Data for crystals of space group P3m1 that contain oxygen: formation energy, density and band gap

The table below lists the formation energy, density and band gap of 19 crystals of space group P3m1 that contain oxygen, as calculated with PBEsol in GPAW. It should be noted that the mean atomic mass is taken from the formula rather than from the calculations.

| crystal | mean atomic mass (u) | formation energy (eV/atom) | density (g/cm³) | band gap (eV) |
|---|---|---|---|---|
| La5YO9 | 61.8 | -3.4688 | 6.60 | 3.748 |
| La5AlO9 | 57.7 | -3.1747 | 6.41 | 2.431 |
| SrCeO3 | 55.1 | -3.1471 | 6.08 | 1.965 |
| HfTi3O8 | 37.5 | -3.0225 | 2.43 | 3.487 |
| Zr2TiPb3O9 | 66.4 | -2.4773 | 8.06 | 2.762 |
| NaYSO | 40.0 | -1.9588 | 2.67 | 3.233 |
| HfSn3O8 | 55.2 | -1.7401 | 3.15 | 2.378 |
| Zn4SiGeO8 | 35.0 | -1.7086 | 5.32 | 1.911 |
| WMoTeO9 | 45.9 | -1.6495 | 5.65 | 1.303 |
| MgCoO2 | 28.8 | -1.5804 | 4.12 | 0.000 |
| YCuTeO | 74.0 | -1.5689 | 6.01 | 0.000 |
| MgCd2O3 | 49.5 | -1.5120 | 5.62 | 0.212 |
| LaAgTeO | 97.6 | -1.4963 | 6.45 | 0.000 |
| MgZn2CuO4 | 35.3 | -1.4707 | 5.01 | 0.000 |
| Zn3SnO4 | 47.4 | -1.2967 | 5.98 | 0.000 |
| HfMoCO | 75.6 | -1.0268 | 11.22 | 0.000 |
| AlInCO | 42.5 | -0.5848 | 5.16 | 0.000 |
| PtTeO | 112.9 | -0.2858 | 11.73 | 0.000 |
| IrTeO | 111.9 | -0.0053 | 11.36 | 0.000 |

A higher mean atomic mass tends to go with a higher density in this table. An exception is found in HfSn3O8 and Zn4SiGeO8: HfSn3O8 has the higher mean atomic mass of the two (55.2 u against 35.0 u), yet its density is lower than that of Zn4SiGeO8 (3.15 g/cm³ against 5.32 g/cm³). HfSn3O8 is the less dense of the two although its atoms are heavier. This is explained by the larger volume per atom of HfSn3O8, 29.075 Å³ against 10.934 Å³ for Zn4SiGeO8. Since density is the mean atomic mass divided by the volume per atom, the larger volume outweighs the larger mass. The mean density is 8.24 g/cm³ among the 5 crystals that contain tellurium and 5.56 g/cm³ among those that do not. In this set, the density is highest for PtTeO and lowest for HfTi3O8, with values of 11.73 g/cm³ and 2.43 g/cm³.

Measured band gaps are usually larger than those calculated with PBEsol.